# Calculated band gaps for a set of crystals that contain sulfur

The table below lists the band gaps of 13 crystals that contain sulfur, calculated with G0W0@PBE in ABINIT. The atomic positions and cell shapes had already been relaxed with PBE, not with the method used for these calculations. Unlike the other columns, the mean atomic mass comes from the formula alone, not from the calculations.

| crystal | structure | mean atomic mass (u) | band gap (eV) |
|---|---|---|---|
| Cd2HgSeS2 | P3m1 | 95 | 0.652 |
| MgHgS2 | P3m1 | 72 | 1.410 |
| Ag4SO | P-43m | 80 | 1.698 |
| ZrSO | P4/nmm | 46 | 1.796 |
| Y2Se2S | P-6m2 | 74 | 2.090 |
| LaInS3 | P3m1 | 70 | 2.293 |
| MgZn2SeS2 | P3m1 | 50 | 2.583 |
| Mg2TeS | P3m1 | 52 | 2.692 |
| HgS | P3_221 | 116 | 2.993 |
| Na2S | P6_3/mmc | 26 | 3.108 |
| LiYSO | P3m1 | 36 | 4.023 |
| Li2S | antifluorite | 15 | 5.107 |
| Li2H2SO | Pm | 11 | 5.443 |

- There is a general trend for the band gap to fall as the mean atomic mass rises, although it does not hold for every crystal.
- HgS goes against the trend when set beside ZrSO. Its mean atomic mass is higher, 116 u against 46 u, while its band gap is larger, 2.993 eV against 1.796 eV.
- At the two ends of the band gap range stand Li2H2SO, at the top with 5.443 eV, and Cd2HgSeS2, at the bottom with 0.652 eV.